# Table of net spin moment per atom, density and volume per atom for crystals that contain boron

PBEsol calculations in VASP gave the net spin moment per atom, density and volume per atom listed here for 9 crystals that contain boron. The mean atomic mass was not calculated but followed from the formula.

```
crystal     structure  net moment per atom (μB)  mean atomic mass (u)  density (g/cm³)  volume per atom (Å³)
AlFe3B          Pm-3m                      0.81                 41.07              6.3                 10.77
Fe7NiB4          Cmm2                      0.99                 41.07              7.9                  8.61
FeCoB              Cm                      0.94                 41.86              8.1                  8.53
Co2NiB           Pnma                      0.61                 46.84              8.6                  9.04
Fe6SiGeB          P-6                      1.36                 49.62              7.7                 10.70
Co4Ni3PtB4       Amm2                      0.25                 54.18             10.1                  8.89
NdBC             I4mm                      0.96                 55.69              6.0                 15.40
CoPdB            Ima2                      0.21                 58.72              9.7                 10.01
CeIr3B          Pm-3m                      0.03                145.52             16.1                 15.04
```

A tendency showed between density and net spin moment per atom: as one rose, the other mostly fell. Against this tendency, Fe7NiB4 had a higher density than AlFe3B (7.9 g/cm³ and 6.3 g/cm³) but a larger net spin moment per atom (0.99 μB and 0.81 μB). In net spin moment per atom, the table spanned 0.03 μB (CeIr3B) to 1.36 μB (Fe6SiGeB).